# Mean nearest-neighbour distance and maximum atomic spin moment of crystals that contain molybdenum

For 7 crystals that contain molybdenum I calculated the mean nearest-neighbour distance and maximum atomic spin moment with PBEsol, using the unnamed plane-wave code, and collected the results below.

```
crystal     structure  mean nearest-neighbour distance (Å)  max. spin moment of an atom (μB)
GaMo4Se4S4         Cm                                 2.37                             0.143
Nb2Co7WMo3        R3m                                 2.47                             0.978
Fe2Mo2N        P4/mmm                                 2.06                             0.480
CuMoF6            R-3                                 1.94                             0.808
Co2RhMo        P4/mmm                                 2.57                             0.357
MoP2             Pa-3                                 2.31                             1.454
NbCo6Mo        P4/mmm                                 2.51                             0.945
```

Sorting by mean nearest-neighbour distance tells little about maximum atomic spin moment. The two look unrelated in this set. Of all the crystals here, CuMoF6 has the smallest mean nearest-neighbour distance, 1.94 Å, and Co2RhMo the largest, 2.57 Å.